This table holds the volume per atom and lattice parameter b of 9 crystals of space group P2/m that contain sulfur. The numbers come from PBE calculations run in CP2K 2026.2. The mean atomic mass does not come from the calculations. You can get it from the formula alone.

```
crystal    volume per atom (Å³)  mean atomic mass (u)  b (Å)
CrMoC2S2                 13.511                    39   3.05
TaNb3S8                  19.725                    60   3.35
Ge6Se5S                  22.493                    72   3.99
Cd6Se5S                  23.427                    92   4.04
Sn6Se5S                  27.800                    95   4.29
MgSnPb4S6                25.392                    97   4.15
Sn4Te2SeS                29.930                   105   4.39
Pb6Se5S                  29.899                   139   4.39
Pb4Te2SeS                32.189                   149   4.50
```

- CrMoC2S2 has the smallest volume per atom of all entries. Pb4Te2SeS has the largest volume per atom.
- Compare the volume per atom and lattice parameter b columns. Mostly, where the volume per atom is larger, the lattice parameter b is larger too.
- In the series Ge6Se5S 22.493 Å³, Sn6Se5S 27.800 Å³, Pb6Se5S 29.899 Å³, one element is replaced by the next one down its group. Each time, the volume per atom increases.

These calculations do not show whether all of these crystals can be made. Some exist only on paper.